# A look at density and lattice parameter a in crystals of space group Pm-3m

The following table brings together 11 crystals of space group Pm-3m, with density and lattice parameter a for each, as calculated with MS-B86bl in the program VASP 6.6.1.

| crystal | density (g/cm³) | a (Å) |
|---|---|---|
| TiPd3Si8 | 4.961 | 5.8293 |
| NiPd3Si8 | 5.458 | 5.6809 |
| CoPd3Si8 | 5.579 | 5.6402 |
| Pd3RuSi8 | 5.741 | 5.7139 |
| LaY3N4 | 6.049 | 5.0230 |
| Ga3InAs4 | 6.373 | 5.4570 |
| Pd3PtSi8 | 6.396 | 5.7676 |
| La3YN4 | 6.571 | 5.2163 |
| GaIn3As4 | 6.678 | 5.6201 |
| TaMo3C4 | 10.184 | 4.3843 |
| Ta3MoC4 | 13.075 | 4.4349 |

Of all the crystals listed, Ta3MoC4 has the highest density, namely 13.075 g/cm³, and TiPd3Si8 the lowest, namely 4.961 g/cm³. The lattice parameter a and the density tend to pull in opposite directions: where the lattice parameter a is larger, the density is usually lower. Not every crystal follows suit. Although Pd3PtSi8 exceeds CoPd3Si8 in lattice parameter a, with 5.7676 Å against 5.6402 Å, its density of 6.396 g/cm³ is higher than that of CoPd3Si8, which is 5.579 g/cm³. Among the 5 entries that contain palladium, the mean density is 5.627 g/cm³, while for the others it is 8.155 g/cm³.